The table covers 13 crystals of space group Cmmm. Their maximum zone-centre phonon frequency without LO shift, density and minimum optical phonon frequency were obtained from calculations with MACE-MPA-0 in MACE.

```
crystal	max. phonon at Γ, no LO shift (cm⁻¹)	density (g/cm³)	min. optical phonon at Γ (cm⁻¹)
TaMo	208.3	13.7	160.0
Hf2NbN	465.9	11.7	71.5
In3Ni2Au	197.1	9.4	50.7
ZrRu3N4	448.3	8.9	-352.1
NbW3Si8	409.9	8.8	113.1
HfSiSn2O8	786.4	7.0	114.8
TiAl8Ir3	398.6	6.6	46.8
NbAl6W	368.0	6.1	93.6
ZrSnO4	711.4	5.8	115.9
Ba4MgZr5O15	818.9	5.6	-214.4
Sr3ZnO4	468.6	5.1	-91.7
Mg3SnO4	541.1	4.6	-92.6
Si3CO8	937.0	4.0	-713.1
```

Crystals with a higher density tend to have a lower maximum zone-centre phonon frequency without LO shift. The trend does not hold for Hf2NbN compared with NbAl6W. With a density of 11.7 g/cm³ against 6.1 g/cm³, Hf2NbN still has the higher maximum zone-centre phonon frequency without LO shift, 465.9 cm⁻¹ against 368.0 cm⁻¹. The highest density belongs to TaMo and the lowest density to Si3CO8. Splitting the table into the 6 crystals that contain oxygen and the rest gives mean densities of 5.3 g/cm³ and 9.3 g/cm³.

Phonon frequencies listed as negative are imaginary. Where they occur, the structure is not stable as given.